Density, volume per atom and minimum direct gap for a set of crystals that contain nitrogen

This table holds calculated density, volume per atom and minimum direct gap for 16 crystals that contain nitrogen. The calculations were done in VASP 6.6.1 at the PBEsol level. Unlike the other columns, the mean atomic mass is taken from the formula, not from the calculations.

```
crystal,structure,mean atomic mass (u),density (g/cm³),volume per atom (Å³),minimum direct gap (eV)
BaHfN2,P4/nmm,86,8.178,17.45,1.12
ScIn3Bi2N6,C2,74,8.963,13.76,0.51
Hf2GeN4,I-42d,69,9.233,12.48,1.53
SiGePbN4,Pm,52,6.735,12.82,0.48
Y6ScInN8,R-3m,50,6.109,13.68,0.77
Y7GaN8,P-6m2,50,5.161,16.17,1.06
Al2In2P3N,Pmm2,49,4.099,19.77,0.25
HfSiGeN4,I2_12_12_1,48,7.235,10.99,2.92
Sc5In3N8,P3m1,43,5.142,13.75,0.90
Zr2SiN4,Imma,38,5.409,11.69,0.95
Sc4GaInN6,C2/m,37,5.555,11.17,1.50
Al3InN4,Pmn2_1,31,4.518,11.57,2.04
YSc2Al2N5,R-3m,30,4.724,10.64,1.32
ZrSi4GeN8,F-43m,28,4.880,9.44,3.14
Al5GaN6,Pm,24,3.759,10.63,3.13
ScBN2,Pna2_1,21,3.846,9.04,1.83
```

If one sorts the crystals by mean atomic mass, the volume per atom mostly increases along with it: a higher mean atomic mass tends to come with a larger volume per atom. Compare Hf2GeN4 with Al2In2P3N. The mean atomic mass of Hf2GeN4 is higher (69 u against 49 u), while its volume per atom is smaller (12.48 Å³ against 19.77 Å³), contrary to the tendency. Another such case is SiGePbN4 compared with Sc5In3N8. The mean atomic mass of SiGePbN4, 52 u, is higher than the 43 u found for Sc5In3N8, yet the volume per atom of SiGePbN4 (12.82 Å³) is smaller than that of Sc5In3N8 (13.75 Å³). The volume per atom ranges from 9.04 Å³ for ScBN2 to 19.77 Å³ for Al2In2P3N.